This table covers 8 films that contain niobium. For each crystal it gives mean nearest-neighbour distance and density of states near the Fermi level, as calculated with PBE in VASP 6.6.1.

```
crystal         crystal structure                    film  mean nearest-neighbour distance (Å)  DOS within 0.2 eV of the Fermi level (states/eV per atom)
TaNbCN(100)                  Imm2                   7.5 Å                               2.1424                                                       0.68
TaNb3Ru4(010)                Cmmm                   6.0 Å                               2.6203                                                       1.18
NbW(010)                     Cmme                   4.6 Å                               2.6790                                                       1.20
NbMo2N3(11-20)                  –  9 Å, Nb at the surface                               2.1325                                                       0.65
NbW2(010)                    Fmmm                   4.6 Å                               2.6372                                                       1.10
NbMo(100)                       –  8 Å, Mo at the surface                               2.6852                                                       1.12
NbW3C4(100)                  Imm2                   7.4 Å                               2.1210                                                       0.57
HfNbC2(010)                  Pmmn                   9.1 Å                               2.1970                                                       0.23
```

The density of states near the Fermi level ranges from 0.23 states/eV per atom for HfNbC2(010) to 1.20 states/eV per atom for NbW(010). Where the density of states near the Fermi level is higher, the mean nearest-neighbour distance is usually larger too. Compare NbMo2N3(11-20) with HfNbC2(010). The density of states near the Fermi level of NbMo2N3(11-20) is higher: 0.65 states/eV per atom against 0.23 states/eV per atom. The mean nearest-neighbour distance of NbMo2N3(11-20) is smaller: 2.1325 Å against 2.1970 Å. Crystals that contain carbon number 3. Their density of states near the Fermi level averages 0.49 states/eV per atom. The rest average 1.05 states/eV per atom.